This data set holds 8 crystals of space group I4/mmm with their formation energy and mean nearest-neighbour distance, all calculated with PBEsol using VASP.

| crystal | formation energy (eV/atom) | mean nearest-neighbour distance (Å) |
|---|---|---|
| Co2NiPtSi8 | -0.5472 | 2.329 |
| BaRh2Sb2 | -0.6783 | 2.772 |
| LiCu2N2 | 0.3131 | 1.913 |
| SrIn4 | -0.3040 | 3.017 |
| Li2PdH4 | -0.3455 | 1.796 |
| HfTa2O6 | -2.8145 | 2.148 |
| Sr2CrO4 | -2.6480 | 2.076 |
| Mg4Bi2O | -0.9082 | 2.412 |

At the two ends of the range of formation energy stood LiCu2N2 with 0.3131 eV/atom and HfTa2O6 with -2.8145 eV/atom. The table showed no evident trend linking the formation energy to the mean nearest-neighbour distance. The 3 crystals that contain oxygen averaged -2.1236 eV/atom in formation energy, while all other crystals averaged -0.3124 eV/atom.